## Calculated minimum direct gaps of crystals that contain selenium

We calculate minimum direct gaps for 18 crystals that contain selenium with r2SCAN0, using VASP, and list them below. A prior relaxation with PBEsol supplies the structures used here. Unlike the other values, the mean atomic mass follows directly from the formula.

```json
[
  {"crystal": "SnPb4Te4Se", "structure": "R3m", "minimum direct gap (eV)": 1.354, "mean atomic mass (u)": 153.69},
  {"crystal": "Pb4TeSeS2", "structure": "Cmmm", "minimum direct gap (eV)": 1.300, "mean atomic mass (u)": 137.44},
  {"crystal": "CdHgTeSe", "structure": "R3m", "minimum direct gap (eV)": 1.268, "mean atomic mass (u)": 129.89},
  {"crystal": "VTl3Se4", "structure": "I-43m", "minimum direct gap (eV)": 3.109, "mean atomic mass (u)": 122.50},
  {"crystal": "Hg5SeS4", "structure": "R3m", "minimum direct gap (eV)": 0.820, "mean atomic mass (u)": 121.02},
  {"crystal": "CdPb2Se2S", "structure": "Immm", "minimum direct gap (eV)": 2.311, "mean atomic mass (u)": 119.47},
  {"crystal": "ZnCd2Hg2Se5", "structure": "Imm2", "minimum direct gap (eV)": 1.719, "mean atomic mass (u)": 108.62},
  {"crystal": "MgPb2Se2S", "structure": "Immm", "minimum direct gap (eV)": 2.499, "mean atomic mass (u)": 104.78},
  {"crystal": "TaCu3Te3Se", "structure": "R3m", "minimum direct gap (eV)": 3.186, "mean atomic mass (u)": 104.17},
  {"crystal": "InSe", "structure": "Pnnm", "minimum direct gap (eV)": 2.652, "mean atomic mass (u)": 96.90},
  {"crystal": "CdSe", "structure": "wurtzite", "minimum direct gap (eV)": 2.617, "mean atomic mass (u)": 95.69},
  {"crystal": "Cs2SiSe4", "structure": "C2/m", "minimum direct gap (eV)": 3.803, "mean atomic mass (u)": 87.11},
  {"crystal": "ZrSe2", "structure": "P4_2/nmc", "minimum direct gap (eV)": 2.135, "mean atomic mass (u)": 83.06},
  {"crystal": "MgCd2Se3", "structure": "P3m1", "minimum direct gap (eV)": 3.014, "mean atomic mass (u)": 81.01},
  {"crystal": "Zn3CdSe4", "structure": "P-43m", "minimum direct gap (eV)": 3.173, "mean atomic mass (u)": 78.05},
  {"crystal": "Mg2ZnCdSe4", "structure": "R-3m", "minimum direct gap (eV)": 2.654, "mean atomic mass (u)": 67.79},
  {"crystal": "Zn5SeS4", "structure": "R3m", "minimum direct gap (eV)": 3.848, "mean atomic mass (u)": 53.41},
  {"crystal": "MgSeO4", "structure": "Cmcm", "minimum direct gap (eV)": 6.297, "mean atomic mass (u)": 27.88}
]
```

Of all entries, MgSeO4 has the largest minimum direct gap, 6.297 eV, and Hg5SeS4 the smallest, 0.820 eV. Sorting by mean atomic mass roughly reverses the order by minimum direct gap: the higher the mean atomic mass, the smaller the minimum direct gap, on the whole. Exceptions exist, among them VTl3Se4 and ZrSe2. The mean atomic mass of VTl3Se4 is higher (122.50 u versus 83.06 u), while its minimum direct gap is larger (3.109 eV versus 2.135 eV). Averaged over the 3 crystals that contain mercury, the minimum direct gap is 1.269 eV. The others average 2.930 eV. Some of these crystals exist only on paper. Whether each can be made lies outside what these calculations show.